# Calculated density and volume per atom for crystals of space group Amm2

Listed here are 12 crystals of space group Amm2 with their density and volume per atom. These are calculated values, obtained with PBEsol in VASP, not measurements. The mean atomic mass listed here follows from the formula alone and is not an output of the calculations.

| crystal | mean atomic mass (u) | density (g/cm³) | volume per atom (Å³) |
|---|---|---|---|
| Ca3LaTaAl3O12 | 35.65 | 5.37 | 11.0 |
| SnPN3 | 38.34 | 4.63 | 13.8 |
| Zr3GeO8 | 39.52 | 6.02 | 10.9 |
| Al3CoNi4Si2 | 43.08 | 6.36 | 11.2 |
| BaCaZrNbO6 | 45.75 | 5.55 | 13.7 |
| Zr2Si3Ge | 56.56 | 5.63 | 16.7 |
| TiSnPb2O6 | 67.70 | 8.58 | 13.1 |
| Ca2AgSn | 76.68 | 4.76 | 26.8 |
| BaTiSe3 | 84.42 | 5.55 | 25.3 |
| CsRbAu2O4 | 84.54 | 6.10 | 23.0 |
| AlIn3Sb4 | 107.31 | 5.37 | 33.2 |
| IrRu4W | 130.06 | 15.62 | 13.8 |

The volume per atom and the mean atomic mass tend to go together here. Where the volume per atom is larger, the mean atomic mass is mostly higher as well. One exception is Ca2AgSn. Its volume per atom is larger than that of IrRu4W (26.8 Å³ against 13.8 Å³), yet its mean atomic mass is lower (76.68 u against 130.06 u). BaCaZrNbO6 and IrRu4W have nearly the same volume per atom (13.7 Å³ and 13.8 Å³), but clearly different mean atomic masses: 45.75 u and 130.06 u. Of the crystals listed, AlIn3Sb4 has the largest volume per atom, at 33.2 Å³, and Zr3GeO8 has the smallest volume per atom, at 10.9 Å³.